## Comparing density of states near the Fermi level, formation energy and mean nearest-neighbour distance across crystals that contain carbon

For 7 crystals that contain carbon, we worked out the density of states near the Fermi level, formation energy and mean nearest-neighbour distance. The method was PBEsol, and the program was VASP 6.6.1. The table shows the values.

| crystal | structure | DOS within 0.2 eV of the Fermi level (states/eV per atom) | formation energy (eV/atom) | mean nearest-neighbour distance (Å) |
|---|---|---|---|---|
| Nb2VCN2 | Amm2 | 0.5 | -0.9668 | 2.1632 |
| HfTaNbC3 | I4mm | 0.3 | -0.7887 | 2.2267 |
| Ta2CrCN2 | P-6m2 | 0.5 | -0.6965 | 2.1421 |
| NbWC2 | R-3m | 0.4 | -0.1728 | 2.1865 |
| ScMnC2 | R-3m | 0.5 | -0.1560 | 2.0971 |
| MgCdB2C2 | Pmm2 | 0.2 | 0.3106 | 1.8900 |
| Si4Ge2SnC3 | I-4m2 | 0.1 | 0.3738 | 2.0672 |

There is a trend in the table. Crystals with a higher formation energy tend to have a smaller mean nearest-neighbour distance. HfTaNbC3 and Nb2VCN2 go against this trend. The formation energy of HfTaNbC3 is higher (-0.7887 eV/atom against -0.9668 eV/atom). But its mean nearest-neighbour distance is larger (2.2267 Å against 2.1632 Å).